## Crystals of space group Pnma: calculated minimum direct gaps

For this exercise we took 6 crystals of space group Pnma and calculated their minimum direct gaps with rVV10, using VASP. The results are in the table. The structures used here came from an earlier relaxation with r2SCAN. The mean atomic mass in the table was not a result of the calculations. It followed directly from the chemical formula.

| crystal | mean atomic mass (u) | minimum direct gap (eV) |
|---|---|---|
| BaZrS3 | 64.95 | 0.8 |
| BaZrSe3 | 93.09 | 0.3 |
| BiBrO | 101.63 | 2.8 |
| TlAgS | 114.77 | 0.4 |
| TlAgSe | 130.41 | 0.6 |
| TlAgTe | 146.62 | 0.6 |

We looked for a trend between the minimum direct gap and the mean atomic mass and did not find one in this table. Looking down the minimum direct gap column, we found the largest value for BiBrO (2.8 eV) and the smallest for BaZrSe3 (0.3 eV).